Each row is one of 13 crystals of three elements. The columns give the density and formation energy. These are calculated values, obtained with rSCAN in GPAW.

```
crystal                density (g/cm³)  formation energy (eV/atom)
TiTaW2 (Heusler)                  15.2                       0.005
GaBP2 (R3m)                        3.7                      −0.208
LiAlSi (half-Heusler)              2.0                      −0.265
In3SbP2 (I-4m2)                    5.1                      −0.291
GaInAs2 (R3m)                      5.4                      −0.396
Ga5InAs6 (P3m1)                    5.3                      −0.432
Al2AsP (Cm)                        3.1                      −0.707
Sc6In2O (Fm-3m)                    4.7                      −1.060
AgPO3 (R3m)                        4.5                      −1.326
MgZn2O3 (P3m1)                     4.8                      −2.039
YGaO3 (R-3c)                       6.2                      −2.959
LaTaO4 (P-4m2)                     8.5                      −3.159
LuYF6 (Fm-3m)                      3.9                      −4.369
```

In this table, the density says little about the formation energy.